## Computed effective electron mass and band gap of crystals that contain indium

For 9 crystals that contain indium, effective electron mass and band gap were calculated with MS2 in VASP and are given in the table. Relaxation of the structures had been done with r2SCAN, ahead of the calculations listed here. Unlike the other columns, the mean atomic mass followed directly from the formula.

```
crystal            mean atomic mass (u)  electron mass (mₑ)  band gap (eV)
In2BiSe4 (P4/nnc)                 107.8               0.324           1.83
AlGaIn6N8 (Cm)                     56.1               0.044           0.31
In2O3 (R-3c)                       55.5               0.160           1.36
La2AlInO6 (R-3)                    51.6               0.720           4.55
InSbO4 (P3_121)                    50.1               0.332           2.08
YScInN3 (C2/m)                     48.5               0.397           1.17
InAsO4 (P3_121)                    42.3               0.370           2.80
InPO4 (P3_121)                     35.0               0.479           3.52
InNO4 (P3_121)                     32.1               0.317           2.21
```

At the top of the range in effective electron mass stood La2AlInO6 with 0.720 mₑ, and at the bottom AlGaIn6N8 with 0.044 mₑ. A tendency showed between band gap and effective electron mass: the two mostly rose together. Against this tendency, InNO4 had a larger band gap than YScInN3 (2.21 eV and 1.17 eV) but a smaller effective electron mass (0.317 mₑ and 0.397 mₑ).